The table below lists 12 crystals that contain aluminium with their volume per atom, formation energy and density, all of them calculated with MACE-MPA-0 in MACE.

| crystal | volume per atom (Å³) | formation energy (eV/atom) | density (g/cm³) |
|---|---|---|---|
| MgZrAl2O6 (Pmma) | 9.82 | -3.0865 | 4.5 |
| Ta3AlCN3 (Pmm2) | 10.57 | -0.8064 | 12.2 |
| AlNi (Cmcm) | 12.40 | -0.4486 | 5.7 |
| SrAl2Ga2 (Imm2) | 21.75 | -0.3372 | 4.3 |
| TiAl2Co2W (Imm2) | 13.32 | -0.3293 | 8.4 |
| Al5Co2 (C2/m) | 13.16 | -0.2978 | 4.6 |
| Al4Sb3N (P-43m) | 23.41 | -0.2470 | 4.3 |
| AlIn5N6 (R3) | 15.05 | -0.1951 | 6.3 |
| Al4Sb3As3P4 (R3m) | 25.88 | -0.1778 | 3.8 |
| AlGa2Sb3 (Cm) | 29.79 | -0.1704 | 4.9 |
| AlIn2AsN4 (I-4) | 14.47 | -0.0579 | 5.6 |
| Al3In3Sb4N2 (P3m1) | 25.60 | 0.0923 | 5.1 |

The formation energy and the volume per atom go the same way on the whole, in that the higher the one, the larger the other, as a rule rather than without fail. An exception is AlIn2AsN4: its formation energy is higher than that of Al4Sb3N (-0.0579 eV/atom against -0.2470 eV/atom), yet its volume per atom is smaller (14.47 Å³ against 23.41 Å³). Al3In3Sb4N2 comes out with the highest formation energy in the table, 0.0923 eV/atom, while MgZrAl2O6 has the lowest, -3.0865 eV/atom.